Here are 11 crystals of three elements. We calculated their maximum atomic spin moments with PBEsol, using Elk. The structures weren't relaxed with the same method. That was done beforehand with PBE. The mean atomic mass is here for reference. It's fixed by the formula, not computed.

```
crystal     structure  mean atomic mass (u)  max. spin moment of an atom (μB)
MnHgTe2         P-4m2                   128                              4.28
Gd3InN          Pm-3m                   120                              6.96
Sm3InN          Pm-3m                   116                              5.54
Eu2TeS         P4/mmm                   116                              6.76
GdCuSb       P6_3/mmc                   114                              6.97
CsMnI3       P6_3/mmc                   114                              4.35
Eu2SeS           R-3m                   104                              6.72
MnInNi2       Heusler                    72                              3.56
TaCrN2          P-3m1                    65                              0.00
NiMoSi   half-Heusler                    61                              0.84
VNiSi    half-Heusler                    46                              0.71
```

The maximum atomic spin moment runs from 0.00 μB for TaCrN2 up to 6.97 μB for GdCuSb. Put the mean atomic mass next to the maximum atomic spin moment. Mostly, when one goes up, so does the other. The trend isn't perfect. Compare MnHgTe2 with GdCuSb. Mean atomic mass: 128 u and 114 u. Maximum atomic spin moment: 4.28 μB and 6.97 μB. So MnHgTe2 has the higher mean atomic mass, but its maximum atomic spin moment is smaller. Mean maximum atomic spin moment: 1.70 μB for the 3 crystals that contain nickel, 5.20 μB for the others.